# Crystals that contain aluminium: density and mean nearest-neighbour distance

The table covers 12 crystals that contain aluminium. Its columns give the density and mean nearest-neighbour distance, as calculated with MACE-MPA-0 in MACE 0.3.16. The mean atomic mass comes from the formula alone, not from the calculations.

| crystal | density (g/cm³) | mean nearest-neighbour distance (Å) | mean atomic mass (u) |
|---|---|---|---|
| YAl2Ga2InAs6 (Cm) | 4.5 | 2.513 | 70.6 |
| BaAl2Ga2 (Imm2) | 4.7 | 2.843 | 66.1 |
| AlIn3P4 (P3m1) | 4.1 | 2.504 | 61.9 |
| AlGaIn2AsP3 (Pmm2) | 4.2 | 2.462 | 61.8 |
| Al2CuAg (P4mm) | 6.1 | 2.683 | 56.3 |
| LaTiAlPbO6 (P4/nmm) | 7.2 | 2.088 | 51.7 |
| Al3Cu2Ru (Fmm2) | 6.2 | 2.437 | 51.5 |
| La3LuAl4O12 (Im-3m) | 6.9 | 2.045 | 44.6 |
| VMnAlC (P-3m1) | 5.3 | 2.139 | 36.2 |
| Li2AlRh (F-43m) | 4.4 | 2.603 | 35.9 |
| YTiAl2O6 (I-42m) | 4.9 | 1.946 | 28.7 |
| Al2GaN3 (Cmc2_1) | 4.2 | 1.912 | 27.6 |

The density ranges from 4.1 g/cm³ for AlIn3P4 to 7.2 g/cm³ for LaTiAlPbO6. Knowing the density of a crystal in this table says little about its mean nearest-neighbour distance. The table holds 3 crystals that contain oxygen. The mean density is 6.3 g/cm³ for these and 4.9 g/cm³ for the rest.